We calculate mean nearest-neighbour distance and elastic constant C11 for 18 crystals of space group Fm-3m with PET-OMAD-S, running UPET 0.3.1, and list the results below.

```
crystal     mean nearest-neighbour distance (Å)  C11 (GPa)
Ba2RuH6                                   1.967      75.48
ScBiH6                                    1.988     108.50
CuW2O6                                    2.004     545.36
LiW2O6                                    2.005     563.79
ZnWPb2O6                                  2.116     202.88
Ba2ZrTiO6                                 2.171     296.79
Ba2YTaO6                                  2.211     291.48
Zr8C7N                                    2.326     486.71
Sr6HfO8                                   2.328     176.96
Sr6SnO8                                   2.342     166.80
Sr2CuWS6                                  2.532      85.87
Ag3Au                                     2.794     114.83
Cs2SeBr6                                  2.842      15.99
Cs2AgAsBr6                                2.897      44.05
Cs2AgBiBr6                                3.003      43.20
LaAg3                                     3.068      63.10
Na6CdI8                                   3.100      29.86
Hg3Sb                                     3.147      50.49
```

The mean nearest-neighbour distance is largest for Hg3Sb (3.147 Å) and smallest for Ba2RuH6 (1.967 Å). The elastic constant C11 and the mean nearest-neighbour distance tend to move in opposite directions: a higher elastic constant C11 usually comes with a smaller mean nearest-neighbour distance. Not every pair follows the pattern. For Zr8C7N and Ba2RuH6, the elastic constants C11 are 486.71 GPa and 75.48 GPa, so Zr8C7N has the higher elastic constant C11, yet the mean nearest-neighbour distances are 2.326 Å and 1.967 Å, and the mean nearest-neighbour distance of Zr8C7N is the larger one.